## Calculated mean nearest-neighbour distance and work function for films with (101) faces

Here you find calculated mean nearest-neighbour distance and work function for 12 films with (101) faces. The method is PBEsol, and the program is the unnamed code.

```
crystal           crystal structure                    film  mean nearest-neighbour distance (Å)  work function (eV)
PdPt(101)                    P4/mmm                   9.0 Å                               2.7211                 5.6
FeNi(101)                    P4/mmm                  10.1 Å                               2.4460                 5.1
NiRuSi4(101)                 P4/mmm                  15.9 Å                               2.3085                 5.1
CoMo(101)                         –  8 Å, Co at the surface                               2.5013                 5.1
Nb2Ni(101)                   I4/mcm                  11.4 Å                               2.5134                 4.2
Hf13Ti2Si10(101)                  –  8 Å, Ti at the surface                               2.5832                 3.9
Mg2Pt(101)                   I4/mcm                  18.9 Å                               2.6695                 3.9
Zr2Fe(101)                   I4/mcm                   6.3 Å                               2.4843                 3.9
Zr2Rh(101)                   I4/mcm                   8.4 Å                               2.6547                 3.8
Ti2Pd(101)                   I4/mmm                  11.8 Å                               2.6556                 3.4
La2CdPd2(101)                P4/mbm                   5.3 Å                               2.7610                 2.9
Y2BiO2(101)                  I4/mmm                  11.1 Å                               2.3836                 2.3
```

PdPt(101) has the largest work function in the table, with 5.6 eV. Y2BiO2(101) has the smallest work function, with 2.3 eV. The work function does not tell you much about the mean nearest-neighbour distance here. We see no clear trend. 3 crystals in the table contain nickel. Their mean work function is 4.8 eV. For the others, the mean is 3.9 eV.